The following table summarizes the ionisation energy, electron affinity and band gap calculated for 9 sheets that contain cadmium, where every calculation used HSE06@PBE in GPAW. The crystal structures used in these calculations had previously been relaxed at the PBE+D3(BJ) level.

```
crystal           form  ionisation energy (eV)  electron affinity (eV)  band gap (eV)
In2Cd2O5  single layer                     8.9                    6.96           1.92
CaCdBr4       3 layers                     8.1                    3.85           4.28
CdBiClO2      2 layers                     7.9                    3.86           4.07
ZnCdBr4       2 layers                     7.8                    3.62           4.21
CdHgBr4       2 layers                     7.7                    4.61           3.12
CdI2          2 layers                     6.8                    3.62           3.21
ZnCd3Se4      3 layers                     6.3                    4.42           1.91
CdGeI4        3 layers                     6.2                    3.65           2.59
CaCdH4O4  single layer                     5.9                    1.46           4.44
```

In general, a larger electron affinity goes along with a smaller band gap in this set. Not all pairs follow the trend. For CaCdBr4, the electron affinity is larger than for CdI2 (3.85 eV against 3.62 eV), while the band gap of CaCdBr4 (4.28 eV) is larger than that of CdI2 (3.21 eV). A further exception concerns CdBiClO2 and CdGeI4: although CdBiClO2 has the larger electron affinity (3.86 eV against 3.65 eV), its band gap of 4.07 eV is larger than the 2.59 eV found for CdGeI4. The band gap is largest for CaCdH4O4 (4.44 eV) and smallest for ZnCd3Se4 (1.91 eV). A similar electron affinity, 3.62 eV for ZnCdBr4 and 3.65 eV for CdGeI4, does not imply a similar band gap: the values are 4.21 eV and 2.59 eV.